Point defects in crystals that contain germanium: calculated distance to the site's neighbours, density of states near the Fermi level and change in volume per atom

The table below lists the distance to the site's neighbours, density of states near the Fermi level and change in volume per atom of 12 point defects in crystals that contain germanium, all calculated with r2SCAN in VASP 6.6.1.

| crystal | crystal structure | defect | mean distance to neighbours (Å) | DOS within 0.4 eV of the Fermi level (states/eV per atom) | change in volume (%) |
|---|---|---|---|---|---|
| LaPd2Ge2 | I4/mmm | Ba-doped, cell of 25 atoms | 3.3971 | 0.56 | 1.752 |
| LaRhGe3 | I4mm | 16.7% Sb | 2.5540 | 0.31 | 5.093 |
| GePb2C | R3m | 25% N | 2.4197 | 0.30 | 0.659 |
| Ge3Sn | R3m | 14.3% In | 2.5934 | 0.14 | −0.149 |
| Pt4SiGe3 | Pm | 12.5% Ag | 2.7626 | 0.28 | 1.614 |
| Ru5Si4Ge | R-3m | 25% Al | 2.5612 | 0.18 | 0.753 |
| Ti4Si7Ge | C2 | 8.33% Hf | 2.7407 | 0.33 | 1.309 |
| Si2GeC | Cmm2 | 12.5% As | 2.3523 | 0.08 | −0.294 |
| Ti2Si3Ge | P2 | Bi-doped, cell of 36 atoms | 2.8239 | 0.33 | 2.424 |
| Si4GeC3 | Pmm2 | 16.7% N | 1.9979 | 0.13 | 0.479 |
| W3Si5Ge | Fmm2 | Mo-doped, cell of 27 atoms | 2.6262 | 0.11 | −0.027 |
| LaAl2Ge2 | P-3m1 | Cd-doped, cell of 30 atoms | 2.6908 | 0.33 | 1.073 |

The density of states near the Fermi level is highest for Ba-doped LaPd2Ge2 (0.56 states/eV per atom) and lowest for Si2GeC with 12.5% As (0.08 states/eV per atom). Crystals with a larger change in volume per atom mostly show a higher density of states near the Fermi level too, even if a few do not follow this pattern.

The tendency breaks down for LaRhGe3 with 16.7% Sb and Ba-doped LaPd2Ge2: LaRhGe3 with 16.7% Sb has the larger change in volume per atom of the two (5.093 % against 1.752 %), yet its density of states near the Fermi level (0.31 states/eV per atom) is lower than that of Ba-doped LaPd2Ge2 (0.56 states/eV per atom). The 3 crystals that contain lanthanum have a mean density of states near the Fermi level of 0.40 states/eV per atom, the others one of 0.21 states/eV per atom.